**Volume per atom and density of crystals of space group P4/mmm**

This table gives volume per atom and density for 10 crystals of space group P4/mmm. The values are not measured. They were calculated with PET-OMat-S, using UPET. The mean atomic mass in the table is not a result of the calculations. It follows directly from the chemical formula.

<table>
<tr><th>crystal</th><th>mean atomic mass (u)</th><th>volume per atom (Å³)</th><th>density (g/cm³)</th></tr>
<tr><td>MnAlCo2</td><td>49.9</td><td>11.5</td><td>7.20</td></tr>
<tr><td>Mn6GaGe</td><td>59.0</td><td>12.2</td><td>8.04</td></tr>
<tr><td>Fe7Co4Pt3</td><td>86.6</td><td>12.6</td><td>11.45</td></tr>
<tr><td>Sr2NiOsO6</td><td>52.0</td><td>12.7</td><td>6.82</td></tr>
<tr><td>MnGa</td><td>62.3</td><td>13.5</td><td>7.68</td></tr>
<tr><td>ZrRuSi2</td><td>62.1</td><td>15.2</td><td>6.76</td></tr>
<tr><td>Cu2AuSn</td><td>110.7</td><td>16.2</td><td>11.37</td></tr>
<tr><td>AgBiSe2</td><td>118.7</td><td>25.5</td><td>7.74</td></tr>
<tr><td>Mg2CdPI3</td><td>81.8</td><td>28.9</td><td>4.69</td></tr>
<tr><td>La6AlAs</td><td>116.9</td><td>29.6</td><td>6.55</td></tr>
</table>

When the crystals are compared by mean atomic mass, those with a higher mean atomic mass mostly also have a larger volume per atom. Compare Fe7Co4Pt3 and ZrRuSi2. Fe7Co4Pt3 has the higher mean atomic mass, 86.6 u against 62.1 u. Its volume per atom, however, is smaller: 12.6 Å³ against 15.2 Å³. A further exception is Cu2AuSn compared with Mg2CdPI3. The mean atomic mass of Cu2AuSn is higher (110.7 u versus 81.8 u), while its volume per atom is smaller (16.2 Å³ versus 28.9 Å³). If we take the 3 crystals that contain manganese, their average volume per atom is 12.4 Å³. The remaining crystals average 20.1 Å³. Of all crystals in the table, La6AlAs has the largest volume per atom and MnAlCo2 the smallest.